For 20 crystals that contain ruthenium we compute the Debye temperature, elastic constant C13, maximum zone-centre phonon frequency without LO shift and bulk modulus with PET-OMAD-S, using UPET, and collect the results in the table below. Not every crystal in this set is known to be makeable, since calculations of this kind do not decide the question. Some exist only on paper.

```
crystal,structure,elastic Debye temperature (K),C13 (GPa),"max. phonon at Γ, no LO shift (cm⁻¹)",bulk modulus (GPa)
Zr2RuN3,P-3m1,638.88,173,577.8,258.2
ZrNiRuSi2,I-4m2,475.29,129,508.3,180.9
Co2RuSi3,P4/mmm,514.18,163,446.7,237.5
CdRuBiP,R3m,145.36,63,415.2,71.7
Al2CuRu,P4/mmm,493.99,111,407.2,159.5
Al3Ru2,I4/mmm,517.86,123,390.9,178.7
Ti2Al2RhRu3,P4/mmm,481.92,123,387.9,200.5
Al3NiRhRu,P4mm,520.57,117,375.1,182.3
AlRu,NiAs type,372.12,140,369.9,177.4
NbAl2Ru,I-4m2,383.94,139,369.5,167.3
TiAl2Ru3,P4/mmm,486.07,136,344.2,204.4
Ti2TaRu3,P4/mmm,389.18,173,331.1,219.2
YRu2Ge2,I4/mmm,334.05,107,292.7,135.8
TiTa2Ru3,P4/mmm,320.28,219,276.9,240.0
NiRu3,P-6m2,494.74,176,268.4,290.1
TiNbRu6,P4/mmm,427.21,221,246.1,264.4
IrRu,WC type,457.80,217,237.5,352.6
Ga2CoRu,P4/mmm,424.74,143,236.6,191.1
CuRuMo2,P4mm,312.24,209,223.0,253.5
Ta2NbRu3,P4/mmm,297.84,209,202.1,225.3
```

The elastic constant C13 and the bulk modulus largely move together: where the elastic constant C13 is higher, the bulk modulus is usually higher too. One exception concerns AlRu and Ti2Al2RhRu3: AlRu has the higher elastic constant C13, 140 GPa compared with 123 GPa, but its bulk modulus, 177.4 GPa, is lower than the 200.5 GPa of Ti2Al2RhRu3.